The table that follows reports the distance to the site's neighbours and maximum atomic spin moment of 8 point defects in crystals that contain silicon, each calculated with PBE in VASP.

```
crystal,crystal structure,defect,mean distance to neighbours (Å),max. spin moment of an atom (μB)
SiO2,C2,12.5% Al,1.744,0.17
Si2GeO6,C2,4.17% H,1.845,0.32
Si3Ge3N8,R3,"Al-doped, cell of 28 atoms",1.857,0.08
Si3SnO8,C2/m,12.5% N,1.912,0.58
OsSi,P2_13,25% Co,2.366,0.65
Si,I-43m,"Ga-doped, cell of 46 atoms",2.443,0.09
Ni3Si,Cu3Au type,16.7% Co,2.476,0.33
Co2Ni2SiGe,Pm,25% Au,2.702,0.23
```

The values of the maximum atomic spin moment span from 0.08 μB, found for Al-doped Si3Ge3N8, to 0.65 μB, found for OsSi with 25% Co. Across these crystals, knowing the distance to the site's neighbours says little about the maximum atomic spin moment. With an almost equal distance to the site's neighbours, 2.443 Å for Ga-doped Si and 2.476 Å for Ni3Si with 16.7% Co, the two crystals still differ clearly in their maximum atomic spin moment: 0.09 μB against 0.33 μB.